**Table of substitution energy and change in volume per atom for chlorine-doped crystals**

Here we look at 8 chlorine-doped crystals. The table shows their substitution energy and change in volume per atom. We calculated these values with PET-OMat-S, using UPET.

| crystal | crystal structure | defect | substitution energy (eV) | change in volume (%) |
|---|---|---|---|---|
| BeTe | zinc blende | Cl-doped, cell of 54 atoms | 0.395 | −0.25 |
| PdTe2 | CdI2 type | Cl-doped, +0.8% biaxial strain in the (0001) plane, cell of 27 atoms | −0.325 | −0.19 |
| PbSe2 | I4/mcm | Cl-doped, cell of 24 atoms | −0.460 | 0.42 |
| Ti5S8 | C2/m | Cl-doped, cell of 26 atoms | −0.131 | 0.99 |
| CuBSe2 | I-42d | Cl-doped, cell of 32 atoms | 0.311 | 1.30 |
| CdAg2SiS4 | Pmn2_1 | Cl-doped, cell of 32 atoms | −0.032 | 1.72 |
| ZnAg2SiS4 | Pc | Cl-doped, cell of 32 atoms | 0.142 | 1.74 |
| Zn2TeSe | R3m | Cl-doped, cell of 28 atoms | 0.321 | 1.75 |

Let us start with the change in volume per atom. Cl-doped Zn2TeSe has the largest change in volume per atom in the table, at 1.75 %. Cl-doped BeTe has the smallest, at −0.25 %. We looked for a connection between the substitution energy and the change in volume per atom. In this table, none is clearly visible. Now split the table into two groups. 3 crystals contain sulfur. Their mean change in volume per atom is 1.48 %. The remaining crystals have a mean change in volume per atom of 0.61 %. We treat only neutral defects. The defect energies are given for exchange of atoms with the pure elements.